Copper-doped crystals: computed distance to the site's neighbours and substitution energy

The table lists the distance to the site's neighbours and substitution energy of 15 copper-doped crystals, which we calculate with MACE-MPA-0 in MACE.

```
crystal	crystal structure	defect	mean distance to neighbours (Å)	substitution energy (eV)
MgBe3O4	I-42m	Cu-doped, cell of 64 atoms	1.955	4.483
TiZn2O4	P4_122	Cu-doped, cell of 28 atoms	2.000	2.265
MgZn3Hg2S6	Cm	Cu-doped, cell of 24 atoms	2.309	1.450
Pd2Si	antifluorite	Cu-doped, cell of 24 atoms	2.476	1.100
Fe	fcc	Cu-doped, cell of 27 atoms	2.525	0.420
Al2CoRh	P4/mmm	Cu-doped, cell of 32 atoms	2.540	1.734
Co3Mo	P6_3/mmc	Cu-doped, cell of 24 atoms	2.562	0.585
PdSe2	Pa-3	Cu-doped, cell of 24 atoms	2.621	0.470
CoTe2	Pnnm	Cu-doped, cell of 24 atoms	2.691	0.638
MnPt3	Cu3Au type	Cu-doped, cell of 32 atoms	2.776	1.143
Li4Mg3Cd	R-3m	Cu-doped, cell of 32 atoms	2.800	0.329
AlPt3	P4/mbm	Cu-doped, cell of 32 atoms	2.810	0.277
Ag3BrCl2	Immm	Cu-doped, cell of 30 atoms	2.876	0.235
KAgMo2C2	P-6m2	Cu-doped, cell of 24 atoms	3.028	0.316
La2GaIn	P4/mmm	Cu-doped, cell of 32 atoms	3.238	0.923
```

In most cases a larger distance to the site's neighbours comes with a lower substitution energy. Cu-doped MnPt3 departs from this tendency. Its distance to the site's neighbours is larger than that of Cu-doped Fe (2.776 Å against 2.525 Å), but its substitution energy is higher (1.143 eV against 0.420 eV). Cu-doped MgBe3O4 has the highest substitution energy in the table (4.483 eV), and Cu-doped Ag3BrCl2 has the lowest substitution energy (0.235 eV). Grouping the 3 crystals that contain magnesium gives a mean substitution energy of 2.087 eV. Outside this group the mean is 0.842 eV.

The protocol considers neutral defects only and references their energies to the pure elements for the exchanged atoms.